## Table of transverse speed of sound, minimum direct gap, elastic constant C12 and formation energy for crystals that contain carbon

Listed below are 7 crystals that contain carbon together with their transverse speed of sound, minimum direct gap, elastic constant C12 and formation energy, as obtained from calculations with r2SCAN in the unnamed code.

| crystal | structure | transverse speed of sound (km/s) | minimum direct gap (eV) | C12 (GPa) | formation energy (eV/atom) |
|---|---|---|---|---|---|
| Si4SnC5 | I-4m2 | 6.27 | 1.6 | 24.1 | -0.07 |
| CO2 | I-42d | 6.53 | 9.0 | -21.5 | -0.99 |
| GeC | P3m1 | 5.25 | 3.5 | 89.5 | 0.31 |
| ThIn4C4 | I4/m | 2.46 | 0.9 | 103.9 | 0.58 |
| SnC | zinc blende | 3.70 | 1.0 | 97.1 | 0.70 |
| CO2 | P4_12_12 | 6.77 | 7.7 | 28.6 | -0.91 |
| Mg2C | antifluorite | 5.92 | 2.0 | -2.7 | 0.12 |

The highest elastic constant C12 in the table belongs to ThIn4C4 (103.9 GPa), whereas the lowest elastic constant C12 is found for CO2 (I-42d) (-21.5 GPa). Ordering the crystals by formation energy shows that the elastic constant C12 mostly follows. Those with a higher formation energy usually have a higher elastic constant C12. A counterexample is provided by Mg2C and CO2 (P4_12_12). The former has the higher formation energy, 0.12 eV/atom as opposed to -0.91 eV/atom, but the lower elastic constant C12, -2.7 GPa as opposed to 28.6 GPa.